The following table gives calculated values of the elastic constant C13, bulk modulus, maximum zone-centre phonon frequency without LO shift and formation energy for 15 crystals of four elements. All calculations were carried out with PBE in VASP.

\begin{tabular}{lrrrrr}
\hline
crystal & structure & C13 (GPa) & bulk modulus (GPa) & max. phonon at Γ, no LO shift (cm⁻¹) & formation energy (eV/atom) \\
\hline
NaLaSbI & P4/mmm & 10.66 & 33.33 & 116 & -1.177 \\
FeNiPtMo & P4mm & 157.37 & 215.84 & 244 & -0.118 \\
Zr2Co2SbAs & R3m & 94.79 & 142.32 & 255 & -0.805 \\
AlIn2SbAs2 & I-4m2 & 36.91 & 48.81 & 316 & -0.232 \\
MgCd3Te2S2 & P3m1 & 29.09 & 41.96 & 337 & -0.677 \\
Ga3In3AsP5 & P3m1 & 31.64 & 62.78 & 355 & -0.279 \\
Li2MnCoP2 & P-4m2 & 41.89 & 77.88 & 413 & -0.687 \\
BaNaGaF6 & P312 & 35.98 & 47.55 & 496 & -3.117 \\
Ba2TiTaO6 & P4/mmm & 92.78 & 163.05 & 579 & -3.013 \\
Mg2ZrGeO6 & R3 & 79.10 & 149.08 & 657 & -2.594 \\
Ti2GaCuO6 & R3 & 95.83 & 168.22 & 667 & -2.274 \\
Li2NbAsO6 & R-3 & 95.90 & 156.70 & 820 & -2.027 \\
Li2TaNbO6 & P4mm & 74.63 & 117.52 & 925 & -2.607 \\
Zn3Si2GeN6 & P31m & 76.42 & 157.86 & 951 & -0.307 \\
Al2GaBN4 & P3m1 & 90.98 & 206.70 & 1079 & -0.859 \\
\hline
\end{tabular}

The bulk modulus ranged from 33.33 GPa for NaLaSbI to 215.84 GPa for FeNiPtMo. Crystals with a higher bulk modulus tended to have a higher elastic constant C13 as well.

One exception was Al2GaBN4: its bulk modulus was higher than that of Li2NbAsO6 (206.70 GPa against 156.70 GPa), yet its elastic constant C13, 90.98 GPa, was lower than the 95.90 GPa of Li2NbAsO6. For the 3 crystals that contain antimony, the mean bulk modulus was 74.82 GPa. For the rest of the table it was 130.43 GPa.